Calculated minimum direct gap and effective hole mass of crystals that contain fluorine

Below we give the minimum direct gap and effective hole mass for 10 crystals that contain fluorine, as calculated with mBJ in VASP 6.6.1. Before computing these values, we optimize the structures with PBEsol. Unlike the other columns, the mean atomic mass is not a calculated result. It follows from the formula alone.

<table>
<tr><th>crystal</th><th>structure</th><th>minimum direct gap (eV)</th><th>mean atomic mass (u)</th><th>hole mass (mₑ)</th></tr>
<tr><td>CsAgF2</td><td>P4/mmm</td><td>4.8</td><td>69.7</td><td>2.6</td></tr>
<tr><td>BeCdF4</td><td>Cmmm</td><td>7.6</td><td>32.9</td><td>1.7</td></tr>
<tr><td>YOF</td><td>R-3m</td><td>6.6</td><td>41.3</td><td>2.9</td></tr>
<tr><td>KBe2BO3F2</td><td>R32</td><td>10.1</td><td>17.1</td><td>3.9</td></tr>
<tr><td>Al2GaF9</td><td>P4/mmm</td><td>9.5</td><td>24.6</td><td>3.5</td></tr>
<tr><td>LiInH2F2</td><td>R3m</td><td>5.4</td><td>27.0</td><td>1.3</td></tr>
<tr><td>RbBe2BO3F2</td><td>R32</td><td>9.9</td><td>22.3</td><td>3.7</td></tr>
<tr><td>ZnF2</td><td>rutile</td><td>6.6</td><td>34.5</td><td>2.8</td></tr>
<tr><td>Pb2OF5</td><td>C2/m</td><td>2.2</td><td>65.7</td><td>1.6</td></tr>
<tr><td>IrF3</td><td>R-3c</td><td>2.6</td><td>62.3</td><td>2.8</td></tr>
</table>

The effective hole mass and the minimum direct gap follow a common trend: where the effective hole mass is larger, the minimum direct gap is usually larger too. The trend does not hold for IrF3 and BeCdF4. Although the effective hole mass of IrF3 is larger (2.8 mₑ against 1.7 mₑ), its minimum direct gap is smaller (2.6 eV against 7.6 eV). The table spans effective hole mass values between 1.3 mₑ, for LiInH2F2, and 3.9 mₑ, for KBe2BO3F2.